## Computed volume per atom, band gap, density and electronic permittivity across crystals that contain zinc

Using PBE in VASP, the volume per atom, band gap, density and electronic permittivity were calculated for 17 crystals that contain zinc, and the results are tabulated below.

```
crystal           structure  volume per atom (Å³)  band gap (eV)  density (g/cm³)  electronic relative permittivity
Mg3ZnO4                Pmmm                   9.7           2.79            4.311                              3.64
MgZnAl4O8             F-43m                   9.7           4.31            3.963                              3.26
Mg2ZnO3                Immm                   9.8           2.67            4.580                              3.81
ZnSiN2               P2_1/c                  11.2           2.99            4.522                              4.93
HfZnO3                  R3c                  11.9           3.40            8.176                              4.72
ZnF2                   Pbcn                  12.0           3.52            4.752                              2.56
ZnGeN2               P2_1/c                  12.4           1.49            5.566                              5.96
Mg3ZnO4                Amm2                  12.8           2.47            3.291                              3.22
KNaZn2F6              Fm-3m                  13.7           3.43            3.707                              2.29
RbZnF3     cubic perovskite                  14.7           3.63            4.687                              2.48
Mg2ZnS3                Immm                  17.5           1.40            3.333                              6.62
MgZnCl4                Cmmm                  22.3           3.30            2.874                              3.39
MgZnIn4S8             F-43m                  22.6           1.29            4.227                              6.82
Zn4Se3S               P-43m                  22.7           1.31            4.848                              6.99
CaZn3S4                Amm2                  23.8           1.98            3.177                              5.18
MgZn2Se3               P3m1                  24.7           1.41            4.386                              6.36
MgZnSe2               P-4m2                  25.2           1.73            4.073                              5.83
```

As a tendency, a larger band gap goes with a lower electronic permittivity. For HfZnO3 and Mg3ZnO4 (Amm2) the order is different: HfZnO3 has the larger band gap (3.40 eV versus 2.47 eV), while its electronic permittivity (4.72) is higher than that of Mg3ZnO4 (Amm2) (3.22). With band gap values of 3.40 eV and 3.43 eV, HfZnO3 and KNaZn2F6 are nearly matched, while their electronic permittivity values of 4.72 and 2.29 are not. The highest electronic permittivity belongs to Zn4Se3S and the lowest electronic permittivity to KNaZn2F6. Measured band gaps are usually larger than those calculated with PBE.